**Computed ionisation energy, surface energy and minimum direct gap across films with (110) faces**

The table below lists the ionisation energy, surface energy and minimum direct gap of 9 films with (110) faces, all calculated with r2SCAN in VASP 6.6.1.

| crystal | crystal structure | film | ionisation energy (eV) | surface energy (J/m²) | minimum direct gap (eV) |
|---|---|---|---|---|---|
| CdGeAs2(110) | I-42d | 4.2 Å | 5.54 | 0.485 | 1.166 |
| ZnO(110) | P4_2/mnm | 13.7 Å | 6.06 | 1.151 | 1.417 |
| ThBaTe4(110) | C2/m | 11.4 Å | 5.07 | 0.524 | 1.504 |
| CuI(110) | zinc blende | 14.8 Å | 4.82 | 0.139 | 1.936 |
| ZnTe(110) | zinc blende | 8.7 Å | 5.46 | 0.318 | 2.330 |
| GaCuSe2(110) | I-42d | 3.9 Å | 5.78 | 0.358 | 2.339 |
| LuVO4(110) | I4_1/amd | 7.5 Å | 7.88 | 0.969 | 3.013 |
| CsTlICl(110) | P4mm | 3.4 Å | 5.12 | 0.114 | 3.279 |
| Li2S(110) | antifluorite | 8.1 Å | 5.64 | 0.596 | 4.198 |

As a rule, though not without exceptions, the crystals whose ionisation energy is higher are also those whose surface energy is higher. Contrary to this tendency, ZnTe(110) has a higher ionisation energy than ThBaTe4(110) (5.46 eV against 5.07 eV), while its surface energy is lower (0.318 J/m² against 0.524 J/m²). The surface energy ranges from 0.114 J/m² for CsTlICl(110) up to 1.151 J/m² for ZnO(110).